Here you will find 10 oxygen interstitials in crystals that contain nitrogen, each with its maximum shift of a host atom, defect formation energy and gap between filled and empty levels as calculated in VASP 6.6.1 at the r2SCAN level.

\begin{tabular}{lrrrrr}
\hline
crystal & crystal structure & defect & max. shift of a host atom (Å) & defect formation energy (eV) & gap between filled and empty levels (eV) \\
\hline
Li14P2N6O3 & P-3 & O interstitial, cell of 26 atoms & 0.6 & -0.9 & 4.499 \\
MgCN2 & R-3m & O interstitial, cell of 33 atoms & 1.1 & 1.6 & 3.518 \\
SiGe5N8 & I-4 & O interstitial, cell of 29 atoms & 0.6 & 1.3 & 2.406 \\
Ge3N4 & P31c & O interstitial, cell of 29 atoms & 0.4 & 1.2 & 2.212 \\
ScInN2 & P3m1 & O interstitial, cell of 37 atoms & 0.7 & 0.5 & 1.811 \\
Sc2AlN3 & Cmcm & O interstitial, cell of 25 atoms & 2.5 & -1.5 & 0.886 \\
AlIn2N3 & P3m1 & O interstitial, cell of 25 atoms & 0.6 & -0.4 & 0.800 \\
YScN2 & Pmmn & O interstitial, cell of 33 atoms & 0.5 & 0.1 & 0.534 \\
Zr4Ru2N & Fd-3m & O interstitial, cell of 29 atoms & 0.0 & -5.1 & 0.000 \\
Ba2ZnN2 & I4/mmm & O interstitial, cell of 26 atoms & 0.2 & -1.6 & 0.000 \\
\hline
\end{tabular}

In general, where the gap between filled and empty levels is larger, the defect formation energy is higher too, with some exceptions. The O interstitial in Li14P2N6O3 and the O interstitial in Ge3N4 go against this: the O interstitial in Li14P2N6O3 has a gap between filled and empty levels of 4.499 eV and the O interstitial in Ge3N4 one of 2.212 eV, but the defect formation energy is -0.9 eV for the O interstitial in Li14P2N6O3 and 1.2 eV for the O interstitial in Ge3N4, so that of the O interstitial in Li14P2N6O3 is lower.